## Computed band gap and ionisation energy for a set of films that contain oxygen

Below we give the band gap and ionisation energy for 19 films that contain oxygen, as calculated with PBE in SIESTA 5.4.2. All calculations use structures that we first relax with r2SCAN.

| crystal | crystal structure | film | band gap (eV) | ionisation energy (eV) |
|---|---|---|---|---|
| Ba2TaBiO6(010) | C2/m | 9.1 Å | 1.0 | 4.059 |
| MgZn3Cd2O6(10-10) | P31m | 15.3 Å | 1.1 | 5.561 |
| HfSiO4(010) | Cmmm | 9.8 Å | 1.1 | 6.670 |
| Ca2PbO4(010) | Pbam | 14.6 Å | 1.6 | 4.736 |
| ZrGeO4(100) | Cmmm | 6.5 Å | 1.6 | 7.751 |
| MgSb2O6(100) | P4_2/mnm | 7.1 Å | 1.9 | 8.072 |
| GeO2(110) | rutile | 6.3 Å | 1.9 | 7.886 |
| HfTiO4(100) | Pmma | 7.8 Å | 2.4 | 6.554 |
| HfSnO4(010) | P2_1/c | 9.6 Å | 2.4 | 7.642 |
| Ba2YNbO6(110) | Fm-3m | 6.0 Å | 2.6 | 4.725 |
| ZrTiO4(001) | P2_1 | 10.3 Å | 2.7 | 4.119 |
| MgO(110) | zinc blende | 21.2 Å | 3.0 | 5.236 |
| MoPbO4(001) | I4_1/a | 6.0 Å | 3.1 | 6.876 |
| AlGaO3(010) | Cc | 8.4 Å | 3.1 | 7.015 |
| KNO3(11-20) | R3m | 5.5 Å | 3.3 | 5.788 |
| ZrHfO4(001) | P-42_1m | 19.3 Å | 3.4 | 5.223 |
| ScAlO3(11-20) | R3c | 7.6 Å | 3.7 | 6.441 |
| ZrO2(001) | P2_1/c | 5.2 Å | 3.9 | 6.891 |
| NaBrO3(001) | P2_13 | 6.7 Å | 4.5 | 6.457 |

Of all entries, NaBrO3(001) shows the largest band gap, at 4.5 eV, while Ba2TaBiO6(010) shows the smallest band gap, at 1.0 eV. We find no clear trend linking the band gap to the ionisation energy across these crystals.